### Table of density and mean nearest-neighbour distance for crystals of three elements

The table lists the density and mean nearest-neighbour distance of 9 crystals of three elements, calculated with HSE03 in the unnamed code. The mean atomic mass requires no calculation beyond the formula.

| crystal | structure | density (g/cm³) | mean nearest-neighbour distance (Å) | mean atomic mass (u) |
|---|---|---|---|---|
| Mg2InN | R-3m | 4.30 | 2.39 | 44 |
| Al4Ni3Ag | Im-3m | 6.31 | 2.56 | 49 |
| Al8NiAg7 | Pm-3m | 6.66 | 2.69 | 64 |
| Zn2InN | R-3m | 6.96 | 2.36 | 65 |
| InCuSn | R-3m | 7.52 | 2.75 | 99 |
| CoPd5C2 | C2 | 10.29 | 1.95 | 77 |
| ZrHf3C4 | Cmmm | 11.11 | 2.32 | 84 |
| AuPd5C2 | C2 | 11.60 | 2.05 | 94 |
| Pd5PtC2 | C2 | 11.87 | 2.04 | 94 |

A higher density generally goes with a smaller mean nearest-neighbour distance. Compare InCuSn with Mg2InN: the density is 7.52 g/cm³ and 4.30 g/cm³, so InCuSn has the higher density. The mean nearest-neighbour distance of InCuSn (2.75 Å) is nevertheless larger than that of Mg2InN (2.39 Å). Likewise, AuPd5C2 has a higher density than CoPd5C2 (11.60 g/cm³ vs. 10.29 g/cm³) and nevertheless a larger mean nearest-neighbour distance (2.05 Å vs. 1.95 Å). Highest value of mean nearest-neighbour distance: InCuSn, 2.75 Å. Lowest value: CoPd5C2, 1.95 Å.